## Calculated ionisation energy, electron affinity and band gap of films with (110) faces

Below are calculated values of ionisation energy, electron affinity and band gap for 9 films with (110) faces. All calculations used PBE+D3(BJ) in GPAW 26.7.0. The crystal structures were relaxed beforehand with a different method, PBEsol.

```
crystal       crystal structure    film  ionisation energy (eV)  electron affinity (eV)  band gap (eV)
CsKS(110)          half-Heusler   5.5 Å                     3.0                    1.30           1.73
AlN(110)              rock salt   7.2 Å                     4.5                    3.71           0.77
AlSb(110)           zinc blende   4.4 Å                     4.9                    3.51           1.43
InCuSe2(110)              I-42d   6.1 Å                     5.1                    4.45           0.65
KF(110)               rock salt  11.3 Å                     5.6                    0.90           4.70
AlP(110)            zinc blende  17.4 Å                     5.7                    4.58           1.14
NaI(110)              rock salt   4.5 Å                     5.8                    2.33           3.47
ZnS(110)            zinc blende   3.8 Å                     6.1                    2.96           3.11
SiO2(110)                C222_1  13.0 Å                     6.4                    4.73           1.71
```

Of all entries, KF(110) has the largest band gap (4.70 eV). The smallest belongs to InCuSe2(110) (0.65 eV). As a rule, the electron affinity is smaller for the crystals whose band gap is larger. One exception is SiO2(110) against AlN(110): SiO2(110) has the larger band gap (1.71 eV against 0.77 eV), yet its electron affinity is larger (4.73 eV against 3.71 eV). With a band gap of 1.73 eV for CsKS(110) and 1.71 eV for SiO2(110), the two are almost equal in band gap. Their electron affinity, at 1.30 eV and 4.73 eV, is not.